The table lists the transverse speeds of sound of 6 crystals of space group Imm2 that contain tin, calculated with PBE in VASP. Mean atomic masses are derived from the formulas, not from the calculations.

| crystal | mean atomic mass (u) | transverse speed of sound (km/s) |
|---|---|---|
| Si4GeSn | 50.6 | 3.7 |
| TiSnP2N6 | 31.3 | 4.0 |
| Mg6SiGeSn | 40.6 | 3.6 |
| SiSn | 73.4 | 2.6 |
| Si2SnC3 | 35.2 | 5.4 |
| Si3Ge2Sn | 58.0 | 3.4 |

Crystals with a higher transverse speed of sound tend to have a lower mean atomic mass. Counter to this, Si4GeSn combines a higher transverse speed of sound than Mg6SiGeSn (3.7 km/s against 3.6 km/s) with a higher mean atomic mass (50.6 u against 40.6 u). Si2SnC3 has the highest transverse speed of sound in the table, 5.4 km/s. The lowest is that of SiSn, 2.6 km/s.